The following table gives 7 crystals of space group Pnma together with their band gap, density and mean nearest-neighbour distance, as obtained from PBEsol calculations run in VASP 6.6.1. The mean atomic mass was not obtained from the calculations but simply worked out from each formula.

```
crystal  band gap (eV)  mean atomic mass (u)  density (g/cm³)  mean nearest-neighbour distance (Å)
CsPbI3            2.39                 144.2              5.5                               3.2933
MnSe2             0.00                  71.0              6.3                               2.3920
AlGa              0.00                  48.4              4.5                               2.6434
VAs               0.00                  62.9              7.1                               2.4101
ZnSO4             4.00                  26.9              3.9                               1.5639
CsPbCl3           3.18                  89.3              4.6                               2.9422
CsPbBr3           2.75                 116.0              5.2                               3.0874
```

CsPbI3 stands out with the largest mean nearest-neighbour distance in the table (3.2933 Å), while the smallest mean nearest-neighbour distance belongs to ZnSO4 (1.5639 Å). A higher mean atomic mass and a larger mean nearest-neighbour distance tend to go together in these crystals, even if not every crystal fits the pattern.

MnSe2 and AlGa are an example that does not fit. Although the mean atomic mass of MnSe2 is higher (71.0 u, versus 48.4 u for AlGa), its mean nearest-neighbour distance is smaller (2.3920 Å, versus 2.6434 Å). The series CsPbCl3 2.9422 Å, CsPbBr3 3.0874 Å, CsPbI3 3.2933 Å shows a group trend: as the element that changes moves down its group, the mean nearest-neighbour distance grows step by step.